**Table of density of states near the Fermi level and maximum atomic spin moment for films that contain titanium**

Below are the density of states near the Fermi level and maximum atomic spin moment of 6 films that contain titanium. They were calculated with r2SCAN. The program was VASP. The geometries come from an earlier relaxation with PBEsol, a separate method.

| crystal | crystal structure | film | DOS within 0.2 eV of the Fermi level (states/eV per atom) | max. spin moment of an atom (μB) |
|---|---|---|---|---|
| TiAu2(001) | – | 13 Å, Au at the surface | 0.77 | 0.71 |
| TiTa2(110) | – | 14 Å, Ti at the surface | 1.19 | 1.10 |
| Ti2V2CN(100) | C2/m | 6.8 Å | 0.66 | 1.39 |
| TiCrN2(110) | P4/mmm | 4.2 Å | 0.38 | 2.85 |
| Ba2TiMnSe6(10-10) | – | 12 Å, Se at the surface | 0.24 | 3.08 |
| Zr2Ti2CrN5(010) | Immm | 8.7 Å | 0.31 | 3.31 |

No crystal in the table has a density of states near the Fermi level above that of TiTa2(110), which is 1.19 states/eV per atom. None has a density of states near the Fermi level below that of Ba2TiMnSe6(10-10), which is 0.24 states/eV per atom. In most cases, the crystal with the higher density of states near the Fermi level has the smaller maximum atomic spin moment. TiTa2(110) and TiAu2(001) form an exception. TiTa2(110) has the higher density of states near the Fermi level of the two, with 1.19 states/eV per atom against 0.77 states/eV per atom. Its maximum atomic spin moment, however, is larger, with 1.10 μB against 0.71 μB.